## Computed Fermi velocity and density of states near the Fermi level for crystals that contain germanium

This entry collects 11 crystals that contain germanium. For each one I list the Fermi velocity and density of states near the Fermi level, calculated in Quantum ESPRESSO at the PBEsol level. Before these runs, the structures were relaxed with PBE.

```
crystal	structure	mean Fermi velocity (×10⁵ m/s)	DOS within 0.2 eV of the Fermi level (states/eV per atom)
ZnGeAs2	R3m	4.542	0.18
RhGe	wurtzite	5.343	0.52
VFeCoGe	F-43m	1.872	0.53
TiGe	P6_3/mmc	3.071	0.29
Ni2SiGe	Pmm2	5.725	0.32
PtRuSiGe	P4mm	4.466	0.40
MnNi2Ge	Heusler	4.089	0.66
RhGe	NiAs type	7.505	0.37
RhGe	zinc blende	8.098	0.41
RhGe	CsCl type	3.348	1.19
WGe2	I4/mmm	4.584	0.31
```

I find no clear relation between the Fermi velocity and the density of states near the Fermi level in this table.